I computed the band gaps for 12 crystals that contain carbon with revPBE, using ABINIT 10.8.3, and collect the results in the following table. I did not relax the structures again, as this had been done beforehand with PBEsol. I did not calculate the mean atomic mass. It is fixed by the chemical formula alone.

| crystal | mean atomic mass (u) | band gap (eV) |
|---|---|---|
| Zr4Al2CN (P-3m1) | 55.6 | 0.0 |
| GeSiC2 (P31m) | 31.2 | 0.8 |
| Na2PdC2 (P-3m1) | 35.3 | 0.8 |
| Si5GeC6 (P31m) | 23.8 | 0.6 |
| BC2N (Pmm2) | 12.2 | 1.8 |
| Cs2PdC2 (P-3m1) | 79.3 | 1.7 |
| SiGe5C6 (P31m) | 38.6 | 0.7 |
| K2PdC2 (P-3m1) | 41.7 | 1.4 |
| GeC (wurtzite) | 42.3 | 2.4 |
| TiNbAlC (P-3m1) | 44.9 | 0.0 |
| GeC (P-6m2) | 42.3 | 0.7 |
| Si2GeC (P-4m2) | 35.2 | 0.0 |

Sorting the crystals by band gap does not bring their mean atomic mass into any recognisable order.